# Exercise: comparing elastic constant C33, elastic constant C11 and elastic constant C12 across crystals of space group R-3m

Here are 9 crystals of space group R-3m together with their elastic constant C33, elastic constant C11 and elastic constant C12. These values are calculated, not measured: the method is SevenNet-0, and the program is SevenNet. Note the difference in kind here: the mean atomic mass comes from the formula alone, not from the calculations.

| crystal | C33 (GPa) | C11 (GPa) | C12 (GPa) | mean atomic mass (u) |
|---|---|---|---|---|
| Hf3WC4 | 388.35 | 430 | 187.1 | 95.9 |
| Zr3Ge3N8 | 351.56 | 324 | 162.8 | 43.1 |
| AlAuO2 | 475.28 | 255 | 93.4 | 64.0 |
| Ba2TeO | 85.92 | 46 | 61.0 | 104.6 |
| CaZr4O8 | 65.60 | 154 | 60.9 | 41.0 |
| HgSbSe2 | 62.03 | 71 | 44.3 | 120.1 |
| ZnBeS2 | 183.75 | 170 | 38.4 | 34.6 |
| TiSn3Se8 | 44.26 | 44 | 18.1 | 86.3 |
| EuPbTe2 | 50.66 | 59 | 16.3 | 153.6 |

There is a clear tendency here: where the elastic constant C33 is higher, the elastic constant C11 is usually higher too. A departure from this is found for Ba2TeO and HgSbSe2. Although the elastic constant C33 of Ba2TeO is higher (85.92 GPa versus 62.03 GPa), its elastic constant C11 is lower (46 GPa versus 71 GPa). If we sort by elastic constant C11, Hf3WC4 comes out on top with 430 GPa and TiSn3Se8 ends up last with 44 GPa.